Progress table: band gap and lattice parameter a of crystals of space group I-42m

In this round I calculated band gap and lattice parameter a for 11 crystals of space group I-42m using CP2K 2026.2 with optB88-vdW, and I list the values here.

| crystal | band gap (eV) | a (Å) |
|---|---|---|
| RbAg2PS4 | 1.0 | 6.7471 |
| KAg2PS4 | 0.9 | 6.7233 |
| TlCd2AgSe4 | 0.0 | 6.2598 |
| NaAg2PS4 | 1.4 | 6.2154 |
| GaCd2AgSe4 | 0.2 | 6.1709 |
| AlCd2AgSe4 | 0.7 | 6.1606 |
| ZnCu2PbS4 | 0.0 | 5.6160 |
| LiAg2PS4 | 1.3 | 5.5976 |
| HfZnCu2S4 | 1.2 | 5.5003 |
| Cu2ZnSnS4 | 0.0 | 5.4863 |
| CsRbHf2Cu2N4 | 0.4 | 5.3416 |

In the series LiAg2PS4 1.3 eV, NaAg2PS4 1.4 eV, KAg2PS4 0.9 eV, RbAg2PS4 1.0 eV, only one element changes, moving down a group, but the band gap does not change in one direction throughout. In this table, the band gap and the lattice parameter a show no clear connection.